### Crystals of three elements: densities of states near the Fermi level

Listed here are 9 crystals of three elements with their densities of states near the Fermi level. The values come from calculations with r2SCAN+D3(BJ), run in the unnamed code. The geometries used here come from an earlier relaxation with PBEsol. The mean atomic mass is not a calculated result. It follows from the chemical formula.

```
crystal    structure  mean atomic mass (u)  DOS within 0.2 eV of the Fermi level (states/eV per atom)
Al3PN2          P3m1                    23                                                      0.101
VNF             Cmmm                    28                                                      0.132
Ru2SiGe      Heusler                    76                                                      0.140
Al3AsN2         P3m1                    31                                                      0.174
LiTi2O4         Imm2                    24                                                      0.203
Zr5Al2C3        R-3m                    55                                                      0.266
VAsF            Cmmm                    48                                                      0.484
Ir2SiGe      Heusler                   121                                                      0.490
Zr3Ag3Hg2       Pmm2                   125                                                      0.548
```

The density of states near the Fermi level and the mean atomic mass mostly rise together in this table. Against the trend, LiTi2O4 combines a higher density of states near the Fermi level than Ru2SiGe (0.203 states/eV per atom versus 0.140 states/eV per atom) with a lower mean atomic mass (24 u versus 76 u). Between Al3PN2, at 0.101 states/eV per atom, and Zr3Ag3Hg2, at 0.548 states/eV per atom, lie all other densities of states near the Fermi level of the table. Close in density of states near the Fermi level at 0.484 states/eV per atom and 0.490 states/eV per atom, VAsF and Ir2SiGe stand well apart in mean atomic mass, at 48 u and 121 u. Split by whether they contain nitrogen, the crystals give mean densities of states near the Fermi level of 0.136 states/eV per atom for the 3 that do and 0.355 states/eV per atom for the others.